Here are 12 crystals of space group I-42m with their Debye temperature, formation energy and Poisson's ratio, all calculated with SevenNet-l3i5 in SevenNet.

\begin{tabular}{lrrr}
\hline
crystal & elastic Debye temperature (K) & formation energy (eV/atom) & Poisson's ratio \\
\hline
Al4CN2O & 793 & -1.3499 & 0.2826 \\
Al4CSN2 & 698 & -0.8991 & 0.3004 \\
Al4SeCN2 & 580 & -0.7561 & 0.3055 \\
Li4VMnCo2P4 & 454 & -0.6740 & 0.2671 \\
KLi2AsO4 & 430 & -1.8203 & 0.2603 \\
Ba6SiGeO10 & 312 & -2.6705 & 0.2875 \\
NaMn2InS4 & 218 & -0.7181 & 0.3897 \\
HfCu2HgS4 & 186 & -0.6065 & 0.3896 \\
Th4As3PTe4 & 182 & -1.1819 & 0.3509 \\
Th4AsP3Te4 & 180 & -1.1894 & 0.3655 \\
ZrCdCu2Se4 & 166 & -0.5739 & 0.4033 \\
ZnCdHg2Te4 & 148 & -0.3204 & 0.3324 \\
\hline
\end{tabular}

KLi2AsO4 has the lowest Poisson's ratio, 0.2603, and ZrCdCu2Se4 the highest, 0.4033. I see a tendency for the Poisson's ratio to be lower in crystals whose Debye temperature is higher. Against this tendency, NaMn2InS4 has a higher Debye temperature than ZnCdHg2Te4 (218 K against 148 K) and yet a higher Poisson's ratio (0.3897 against 0.3324). Al4CSN2 and KLi2AsO4 break the trend too: Al4CSN2 has the higher Debye temperature (698 K against 430 K), yet its Poisson's ratio of 0.3004 is higher than the 0.2603 of KLi2AsO4. The crystals that contain oxygen (3 of them) have a mean Poisson's ratio of 0.2768, the others one of 0.3449.